Computed minimum direct gaps of crystals that contain chlorine

For 10 crystals that contain chlorine, the table gives the minimum direct gaps calculated with G0W0@PBE in VASP. Relaxation of the structures had been done with r2SCAN in advance. The column for mean atomic mass is derived from the formula alone.

| crystal | mean atomic mass (u) | minimum direct gap (eV) |
|---|---|---|
| LiCl (rock salt) | 21.20 | 8.97 |
| CsClO4 (F-43m) | 38.73 | 8.67 |
| NaCl (rock salt) | 29.22 | 8.06 |
| KCl (rock salt) | 37.27 | 7.99 |
| RbCl (rock salt) | 60.46 | 7.76 |
| CsCl (rock salt) | 84.18 | 7.58 |
| CsYBr2Cl2 (R3m) | 75.42 | 6.48 |
| YCl3 (P6_3/m) | 48.81 | 6.12 |
| PbClF (P4/nmm) | 87.22 | 4.78 |
| KPbCl3 (cubic perovskite) | 70.53 | 3.32 |

- As a rule, a higher mean atomic mass goes with a smaller minimum direct gap in this table, though not in every case.
- One exception is CsCl: its mean atomic mass is higher than that of YCl3 (84.18 u against 48.81 u), yet its minimum direct gap is larger (7.58 eV against 6.12 eV).
- With 8.97 eV, LiCl has the largest minimum direct gap listed, while KPbCl3 has the smallest at 3.32 eV.
- The series LiCl 8.97 eV, NaCl 8.06 eV, KCl 7.99 eV, RbCl 7.76 eV, CsCl 7.58 eV changes one element down a group, and each step lowers the minimum direct gap.